Table of crystals of space group P-4m2 that contain sulfur: lattice parameter a and effective electron mass

With PBEsol in GPAW 26.7.0, the lattice parameter a and effective electron mass were calculated for 12 crystals of space group P-4m2 that contain sulfur. The results are listed in the table. The mean atomic mass was not calculated here. It is given by the chemical formula alone.

\begin{tabular}{lrrr}
\hline
crystal & a (Å) & mean atomic mass (u) & electron mass (mₑ) \\
\hline
K2MnCdCu2S4 & 3.943 & 50.1 & 2.131 \\
ZrSO & 3.691 & 46.4 & 1.142 \\
YCuS2 & 4.148 & 54.1 & 0.291 \\
Mg3HgS4 & 4.061 & 50.2 & 0.226 \\
MgHgS2 & 4.115 & 72.3 & 0.149 \\
CdZnS2 & 3.927 & 60.5 & 0.140 \\
Zn2SeS & 3.884 & 60.4 & 0.130 \\
Zn4TeSeS2 & 3.971 & 66.5 & 0.126 \\
Zn2TeS & 4.046 & 72.6 & 0.124 \\
AgGaS2 & 3.764 & 60.4 & 0.105 \\
Cd2SeS & 4.204 & 84.0 & 0.076 \\
ZnHgS2 & 3.945 & 82.5 & 0.072 \\
\hline
\end{tabular}

At the top of the range in effective electron mass stands K2MnCdCu2S4, with 2.131 mₑ. At the bottom stands ZnHgS2, with 0.072 mₑ. When the crystals are compared, a larger effective electron mass is usually matched by a lower mean atomic mass. MgHgS2 is an exception. Its effective electron mass is larger than that of AgGaS2 (0.149 mₑ against 0.105 mₑ). Yet its mean atomic mass, 72.3 u, is higher than that of AgGaS2, 60.4 u.